The table holds calculated minimum direct gap, ionisation energy and electron affinity for 11 films that contain sulfur. All runs used TPSS in VASP. The crystal structures were relaxed beforehand with r2SCAN.

```
crystal         crystal structure    film  minimum direct gap (eV)  ionisation energy (eV)  electron affinity (eV)
Pb2SeS(100)                P4/nmm   6.4 Å                    1.175                   4.534                     3.7
Pb5Se2S3(010)                Immm  12.2 Å                    1.339                   4.447                     3.1
Cd3SeS2(010)                 Imm2  12.6 Å                    1.450                   5.788                     4.3
CdPbTeS(11-20)                R3m   8.4 Å                    1.771                   4.896                     3.6
CdPb2S3(100)                 Immm   4.0 Å                    2.244                   4.849                     2.8
Mg2SeS(100)                  Pmmn   3.8 Å                    2.275                   5.434                     3.2
K2S(111)             antifluorite  12.7 Å                    2.407                   3.166                     0.9
ThSO(100)                  P4/nmm   5.9 Å                    2.562                   5.311                     2.7
Zn3SeS2(11-20)               P3m1   3.9 Å                    2.967                   6.015                     3.0
BeS(10-10)               wurtzite  14.8 Å                    4.272                   6.412                     2.8
CsCSN(100)                   Pnma   4.1 Å                    4.486                   5.877                     1.4
```

- On the whole, a larger minimum direct gap mostly comes with a smaller electron affinity here.
- Compare BeS(10-10) with K2S(111): BeS(10-10) has the larger minimum direct gap (4.272 eV versus 2.407 eV), but an electron affinity (2.8 eV) that is larger than that of K2S(111) (0.9 eV).
- Mean minimum direct gap: 1.632 eV for the 4 crystals that contain lead, 2.917 eV for all others.
- The largest minimum direct gap in the table belongs to CsCSN(100), at 4.486 eV, and the smallest to Pb2SeS(100), at 1.175 eV.